# Computed outward shift of the neighbours and maximum gap near the Fermi level of point defects in crystals that contain germanium

For 12 point defects in crystals that contain germanium, outward shift of the neighbours and maximum gap near the Fermi level were computed with PBEsol, using Quantum ESPRESSO 7.5, and are collected below.

| crystal | crystal structure | defect | mean outward shift of neighbours (Å) | max. gap near the Fermi level (eV) |
|---|---|---|---|---|
| GeC3 | P-4m2 | C vacancy (next to 2 C), cell of 31 atoms | 0.32 | 0.289 |
| GeSn3O8 | Pmmm | Sn vacancy (site 3 of 3), cell of 23 atoms | 0.02 | 0.979 |
| TiGeO4 | Cmmm | O vacancy (next to 1 Ge and 2 Ti), cell of 23 atoms | -0.15 | 1.136 |
| Si5GeN8 | I-4 | N vacancy (next to 3 Si), cell of 27 atoms | -0.06 | 1.175 |
| ZrTi2GeO8 | Cm | O vacancy (site 3 of 8), cell of 35 atoms | -0.10 | 1.706 |
| HfSi4GeN8 | I-4 | Si vacancy, cell of 27 atoms | 0.20 | 1.758 |
| Ge2SiN4 | I-42d | Ge vacancy, cell of 27 atoms | 0.05 | 1.802 |
| Ga4GeO8 | C2/m | O vacancy (next to 1 Ga and 2 Ge), cell of 25 atoms | -0.11 | 2.433 |
| Ba2ZnGe2O7 | P-42_1m | O vacancy (next to 1 Ge), cell of 23 atoms | -0.09 | 2.763 |
| Zr2SiGeO8 | I-4 | Zr vacancy (site 2 of 2), cell of 23 atoms | 0.20 | 3.194 |
| ZrHfSiGeO8 | I-4m2 | O vacancy (next to 1 Ge), cell of 35 atoms | -0.38 | 3.349 |
| SiGeN2O | Cm | Ge-on-Si antisite, cell of 30 atoms | 0.09 | 3.576 |

For this set, outward shift of the neighbours shows no obvious dependence on maximum gap near the Fermi level. Of all entries, the C vacancy in GeC3 comes out with the largest outward shift of the neighbours (0.32 Å) and the O vacancy in ZrHfSiGeO8 with the smallest outward shift of the neighbours (-0.38 Å). Those that contain oxygen, 8 in number, average an outward shift of the neighbours of -0.07 Å. For the other crystals the mean is 0.13 Å.